## Crystals of space group I4/m compared by density, net spin moment per atom and mean nearest-neighbour distance

The table below lists the density, net spin moment per atom and mean nearest-neighbour distance of 8 crystals of space group I4/m. I calculate all values with r2SCAN in VASP.

```
crystal    density (g/cm³)  net moment per atom (μB)  mean nearest-neighbour distance (Å)
CoNi2Pt12             19.1                     0.578                                 2.71
Sr2CuSO6               5.5                     0.100                                 1.90
Sr2CuTeO6              6.1                     0.100                                 2.07
CrHO2                  3.6                     0.750                                 1.43
La2GaRuO6              7.4                     0.100                                 2.07
Hf4CrN5               12.4                     0.301                                 2.20
Sr2CuSeO6              5.9                     0.100                                 1.99
Sr2ZrRuO6              5.9                     0.200                                 2.13
```

Averaged over the crystals that contain strontium, 4 in all, the net spin moment per atom is 0.125 μB. For the rest it is 0.432 μB. Sorting by mean nearest-neighbour distance does not bring the net spin moment per atom into any clear order in this set.